This table contains Poisson's ratio, Young's modulus, transverse speed of sound and mean nearest-neighbour distance of 12 crystals of space group Cm. The values come from MACE-MPA-0 calculations run in MACE 0.3.16.

| crystal | Poisson's ratio | Young's modulus (GPa) | transverse speed of sound (km/s) | mean nearest-neighbour distance (Å) |
|---|---|---|---|---|
| TaNb3As4 | 0.26 | 265.77 | 3.4 | 2.616 |
| Ta2Nb2AsP3 | 0.26 | 297.22 | 3.6 | 2.526 |
| CoNi4Cu | 0.31 | 215.21 | 3.0 | 2.475 |
| Si13Ge | 0.26 | 121.93 | 4.4 | 2.369 |
| Zr2HfMoN4 | 0.31 | 297.62 | 3.6 | 2.247 |
| TaNb3VN5 | 0.32 | 392.49 | 4.0 | 2.169 |
| Si3Sn2C | 0.34 | 69.18 | 2.3 | 2.161 |
| Ti5Mo2C3N4 | 0.26 | 422.26 | 5.2 | 2.104 |
| Si2GeSnC | 0.33 | 75.23 | 2.5 | 2.092 |
| NiPd7B4 | 0.37 | 134.18 | 2.3 | 2.085 |
| Al2Cd3SnO8 | 0.37 | 111.31 | 2.6 | 1.998 |
| LuNb2AlO8 | 0.34 | 139.94 | 3.2 | 1.932 |

TaNb3As4 has the largest mean nearest-neighbour distance, at 2.616 Å. LuNb2AlO8 has the smallest, at 1.932 Å. Crystals with a higher Poisson's ratio tend to have a smaller mean nearest-neighbour distance. Compared with Ti5Mo2C3N4, CoNi4Cu has a higher Poisson's ratio (0.31 against 0.26) but a larger mean nearest-neighbour distance (2.475 Å against 2.104 Å), contrary to the tendency. A second exception is NiPd7B4 against LuNb2AlO8: the Poisson's ratio of NiPd7B4 is higher (0.37 against 0.34), yet its mean nearest-neighbour distance is larger (2.085 Å against 1.932 Å).